Take 8 crystals of space group Cmmm. Their density, formation energy and mean nearest-neighbour distance were worked out with PBEsol in VASP, and that is what the table shows. We didn't calculate the mean atomic mass. You can read it off the chemical formula.

<table>
<tr><th>crystal</th><th>density (g/cm³)</th><th>formation energy (eV/atom)</th><th>mean nearest-neighbour distance (Å)</th><th>mean atomic mass (u)</th></tr>
<tr><td>Co2Ni5Pt</td><td>11.38</td><td>-0.012</td><td>2.4555</td><td>76</td></tr>
<tr><td>VW</td><td>13.56</td><td>-0.071</td><td>2.6209</td><td>117</td></tr>
<tr><td>MgSn3</td><td>6.32</td><td>-0.076</td><td>3.2284</td><td>95</td></tr>
<tr><td>AlIn3Ni2</td><td>7.46</td><td>-0.197</td><td>2.5336</td><td>81</td></tr>
<tr><td>CaCuPt4</td><td>14.30</td><td>-0.453</td><td>2.6580</td><td>147</td></tr>
<tr><td>GePbO4</td><td>8.12</td><td>-1.262</td><td>1.9480</td><td>57</td></tr>
<tr><td>YSc7N8</td><td>4.62</td><td>-2.039</td><td>2.2315</td><td>32</td></tr>
<tr><td>ZrTi2Pb3O9</td><td>8.22</td><td>-2.438</td><td>2.0883</td><td>64</td></tr>
</table>

There is a tendency here: where the mean atomic mass is higher, the mean nearest-neighbour distance is usually larger too. Compare VW with MgSn3. The mean atomic mass is higher for VW (117 u against 95 u), but the mean nearest-neighbour distance of VW is smaller (2.6209 Å against 3.2284 Å). If you run down the column, MgSn3 has the largest mean nearest-neighbour distance at 3.2284 Å, and GePbO4 has the smallest at 1.9480 Å.